**Calculated density and band gap of crystals with the zinc-blende structure**

For 11 crystals with the zinc-blende structure, the density and band gap were determined by calculation. The method was HSE06 and the code was the unnamed code.

```
crystal  density (g/cm³)  band gap (eV)
SrTe               3.458            3.6
CsCl               2.346            5.5
InAs               5.532            0.3
CsH                2.604            3.8
NaH                1.138            4.6
CaO                2.629            4.7
PbS                5.523            1.3
CsI                2.583            4.6
BaTe               3.668            3.3
InP                4.711            1.4
CsBr               2.579            5.0
```

The density is highest for InAs, at 5.532 g/cm³, and lowest for NaH, at 1.138 g/cm³. On the whole, the data show an inverse tendency, with a lower density mostly found alongside a larger band gap.

CsBr and NaH run counter to this tendency. The band gap of CsBr (5.0 eV) exceeds that of NaH (4.6 eV), whereas the density of CsBr (2.579 g/cm³) is higher than that of NaH (1.138 g/cm³). The 4 crystals that contain caesium have a mean density of 2.528 g/cm³, compared with 3.808 g/cm³ for the remainder.